All entries in the table come from r2SCAN+D3(BJ) calculations in VASP and give the mean nearest-neighbour distance, layer spacing and work function of 7 sheets that contain tantalum.

```
crystal                         form  mean nearest-neighbour distance (Å)  layer spacing (Å)  work function (eV)
TaTe2                       2 layers                                 2.74             6.7812                 4.9
TaIrTe4                     2 layers                                 2.69             6.7583                 4.5
TaSn3Se8                    2 layers                                 2.63             6.2018                 5.6
HfTaTe2S2                   2 layers                                 2.59             6.5254                 4.7
TaMoSe4                     2 layers                                 2.55             6.3979                 5.6
TaSnS4                      2 layers                                 2.48             5.8066                 5.5
TaS2       parallel, S over a hollow                                 2.47             6.1202                 6.1
```

The mean nearest-neighbour distance is usually larger where the layer spacing is larger. HfTaTe2S2 runs against this trend: its layer spacing is larger than that of TaSn3Se8 (6.5254 Å against 6.2018 Å), yet its mean nearest-neighbour distance is smaller (2.59 Å against 2.63 Å).